Here we turn to 6 crystals that contain tin. Their band gaps, as listed in the table, come from calculations with v2-sregTM performed in VASP. Before these calculations, all structures were relaxed with r2SCAN+D3(BJ). Only the mean atomic mass is independent of the calculations. It is obtained from the formula of each crystal.

```
crystal   structure  mean atomic mass (u)  band gap (eV)
SnO          P4/nmm                    67           0.00
VSn3Se8       P-3m1                    87           0.00
GeSn3Se8      P-3m1                    88           0.48
ZrSn3Se8      P-3m1                    90           0.32
HfSn3Se8      P-3m1                    97           0.36
TaSnSe4       P-3m1                   103           0.00
```

The band gap gives little indication of the mean atomic mass here.